For 10 crystals of space group R-3m, the band gaps were calculated with r2SCAN, using GPAW 26.7.0. The results are given in the table below. Before these calculations, the structures were relaxed with PBEsol. The mean atomic mass column follows from the chemical formula and does not depend on the calculations.

\begin{tabular}{lrr}
\hline
crystal & band gap (eV) & mean atomic mass (u) \\
\hline
LiYS2 & 2.25 & 40 \\
CuRhO2 & 1.01 & 50 \\
K4CdP2 & 1.23 & 47 \\
TiTaC2 & 0.00 & 63 \\
RbYS2 & 2.67 & 60 \\
KLuF4 & 6.96 & 48 \\
Pb2TeS & 0.71 & 144 \\
HfTaC2 & 0.00 & 96 \\
Ga13C2 & 0.00 & 62 \\
KAuF6 & 2.63 & 44 \\
\hline
\end{tabular}

In most cases, a higher mean atomic mass goes together with a smaller band gap. Compare RbYS2 and K4CdP2: the mean atomic mass is higher for RbYS2 (60 u as opposed to 47 u), yet the band gap of RbYS2 is larger, at 2.67 eV against 1.23 eV. The 3 crystals that contain potassium have a mean band gap of 3.61 eV. For the others, the mean is 0.95 eV.